**Single layers: effective hole mass and mean nearest-neighbour distance**

Using PBEsol in GPAW 26.7.0, I worked out the effective hole mass and mean nearest-neighbour distance for 11 single layers, and these calculated values make up the table below.

| crystal | hole mass (mₑ) | mean nearest-neighbour distance (Å) |
|---|---|---|
| GaInTe2 | 0.2 | 2.673 |
| HfS2 | 0.2 | 2.534 |
| ZrS2 | 0.2 | 2.547 |
| AlGaAu2Te2Se2 | 0.3 | 2.529 |
| ZnBiSbTe4 | 0.4 | 2.930 |
| PbTe | 0.4 | 2.981 |
| W2Se3S | 0.4 | 2.460 |
| WMoSeS3 | 0.5 | 2.414 |
| W3MoO8 | 0.7 | 2.027 |
| AlSe | 0.8 | 2.458 |
| PtO2 | 2.8 | 2.025 |

In most cases a larger mean nearest-neighbour distance goes with a smaller effective hole mass. PbTe and HfS2 are a case where the tendency fails, since PbTe has the larger mean nearest-neighbour distance (2.981 Å compared with 2.534 Å) but an effective hole mass that is larger (0.4 mₑ compared with 0.2 mₑ). W3MoO8 and PtO2 have almost the same mean nearest-neighbour distance (2.027 Å and 2.025 Å), but their effective hole mass differs clearly, at 0.7 mₑ and 2.8 mₑ.